For 7 crystals of four elements, the density, mean nearest-neighbour distance and formation energy were calculated in VASP with PBE+D3(BJ), and the table collects the results. The mean atomic mass followed directly from the chemical formula.

| crystal | structure | density (g/cm³) | mean atomic mass (u) | mean nearest-neighbour distance (Å) | formation energy (eV/atom) |
|---|---|---|---|---|---|
| TiBeBi2O6 | P4mm | 7.9 | 57.1 | 1.89 | -2.0178 |
| NbWMo2S8 | Cm | 5.7 | 60.4 | 2.41 | -1.0350 |
| TiMo2SeS5 | P3m1 | 5.0 | 53.2 | 2.42 | -1.0326 |
| VW2MoS8 | Pmm2 | 6.2 | 64.3 | 2.38 | -0.9704 |
| NbWSeS3 | Pmm2 | 6.7 | 75.3 | 2.44 | -0.9648 |
| TaWTe2S2 | Pm | 8.5 | 114.0 | 2.54 | -0.5592 |
| Pt4TeSe4S3 | Pm | 9.4 | 110.0 | 2.47 | -0.3965 |

At the top of the range in formation energy stood Pt4TeSe4S3 with -0.3965 eV/atom, and at the bottom TiBeBi2O6 with -2.0178 eV/atom. A higher mean atomic mass tended to go with a higher formation energy. This did not hold for TiBeBi2O6 and TiMo2SeS5. TiBeBi2O6 had a higher mean atomic mass (57.1 u, against 53.2 u for TiMo2SeS5), and yet its formation energy was lower: -2.0178 eV/atom against -1.0326 eV/atom.